Table of longitudinal speed of sound and formation energy for crystals of three elements

The table below lists the longitudinal speed of sound and formation energy of 8 crystals of three elements, as calculated with SevenNet-l3i5 in SevenNet.

\begin{tabular}{lrrr}
\hline
crystal & structure & longitudinal speed of sound (km/s) & formation energy (eV/atom) \\
\hline
ZrGeO4 & Pc & 7.168 & -2.442 \\
AlGa3O6 & R3 & 7.636 & -2.114 \\
Zr6In2Ni & P-62m & 4.207 & -0.289 \\
YTaS4 & C2/c & 4.623 & -1.339 \\
BaNbO3 & P6\_3/mmc & 5.821 & -2.681 \\
CrPd3Rh5 & Imm2 & 5.103 & -0.007 \\
HgGeH6 & Fm-3m & 3.889 & 0.322 \\
Pb4SeS3 & P2/c & 3.308 & -0.546 \\
\hline
\end{tabular}

As the formation energy increases, the longitudinal speed of sound mostly decreases. AlGa3O6 and BaNbO3 form an exception: with formation energy values of -2.114 eV/atom and -2.681 eV/atom, the longitudinal speed of sound of AlGa3O6 (7.636 km/s) is higher than that of BaNbO3 (5.821 km/s). A mean longitudinal speed of sound of 6.875 km/s is found for the 3 crystals that contain oxygen, compared with 4.226 km/s for the rest. The longitudinal speed of sound is highest for AlGa3O6, at 7.636 km/s, and lowest for Pb4SeS3, at 3.308 km/s.